### Calculated change in volume per atom and distance to the site's neighbours of point defects in crystals that contain silicon

The table lists the change in volume per atom and distance to the site's neighbours of 7 point defects in crystals that contain silicon. All values were calculated with PBE in GPAW 26.7.0.

\begin{tabular}{lrrrr}
\hline
crystal & crystal structure & defect & change in volume (\%) & mean distance to neighbours (Å) \\
\hline
SiGe & P-3m1 & 16.7\% Pb & 5.74 & 2.6092 \\
SiGe3Sn2 & P3m1 & 25\% In & -0.25 & 2.6790 \\
CoNiSi4 & Pmmn & Mn-doped, cell of 24 atoms & 0.72 & 2.3313 \\
CoNi3Si8 & Pm-3m & Ga-doped, cell of 24 atoms & 0.80 & 2.4038 \\
Si5Ge6Pb & P3m1 & Sb-doped, cell of 36 atoms & 1.47 & 2.6300 \\
RhSi & P2\_13 & Sb-doped, cell of 32 atoms & 2.30 & 2.6429 \\
WSi2 & I4/mmm & 20\% V & -1.12 & 2.5898 \\
\hline
\end{tabular}

The largest distance to the site's neighbours in the table is that of SiGe3Sn2 with 25% In, 2.6790 Å. The smallest is that of Mn-doped CoNiSi4, 2.3313 Å. The distance to the site's neighbours and the change in volume per atom show no clear relation in this table.